# Single layers: calculated mean nearest-neighbour distance, electron affinity, ionisation energy and minimum direct gap

I calculated the mean nearest-neighbour distance, electron affinity, ionisation energy and minimum direct gap of 18 single layers with LDA, using VASP, and collect the results in the table below.

| crystal | mean nearest-neighbour distance (Å) | electron affinity (eV) | ionisation energy (eV) | minimum direct gap (eV) |
|---|---|---|---|---|
| PbBi2Te4 | 3.0904 | 4.589 | 5.53 | 1.184 |
| HgI2 | 2.7789 | 4.312 | 6.19 | 1.878 |
| TaReS4 | 2.3844 | 4.539 | 5.95 | 1.605 |
| CdBr2 | 2.7412 | 4.012 | 7.27 | 3.261 |
| CdCl2 | 2.6009 | 4.078 | 8.02 | 3.940 |
| HfO2 | 2.0723 | 3.297 | 8.24 | 5.182 |
| PtO2 | 2.0162 | 5.462 | 7.10 | 2.177 |
| GaS | 2.3083 | 3.941 | 6.43 | 2.919 |
| PtS2 | 2.3664 | 4.759 | 6.52 | 1.903 |
| SnO | 2.2064 | 2.810 | 5.76 | 3.152 |
| WMoO4 | 2.0143 | 5.649 | 6.79 | 1.802 |
| Bi2S3 | 2.7502 | 5.539 | 6.52 | 1.384 |
| MgI2 | 2.8789 | 2.966 | 6.47 | 4.033 |
| Zr2PtSe6 | 2.5623 | 4.898 | 5.44 | 0.899 |
| MoO3 | 1.7504 | 7.234 | 8.74 | 2.403 |
| ZrHfP2I2 | 2.7012 | 3.947 | 4.79 | 0.875 |
| CdI2 | 2.9432 | 4.033 | 6.36 | 2.581 |
| Bi3SbTe6 | 3.0264 | 4.602 | 5.42 | 1.109 |

I find the largest minimum direct gap for HfO2 (5.182 eV) and the smallest minimum direct gap for ZrHfP2I2 (0.875 eV). The ionisation energy and the minimum direct gap broadly go together in this table. A higher ionisation energy usually comes with a larger minimum direct gap. This does not hold for WMoO4 and SnO. Although WMoO4 has the higher ionisation energy (6.79 eV against 5.76 eV), its minimum direct gap (1.802 eV) is smaller than that of SnO (3.152 eV). A further exception is found for MoO3 and MgI2: MoO3 has the higher ionisation energy (8.74 eV against 6.47 eV), yet its minimum direct gap of 2.403 eV is smaller than the 4.033 eV of MgI2. Although the ionisation energy is almost equal for Bi2S3 (6.52 eV) and MgI2 (6.47 eV), the minimum direct gap is 1.384 eV for the former and 4.033 eV for the latter.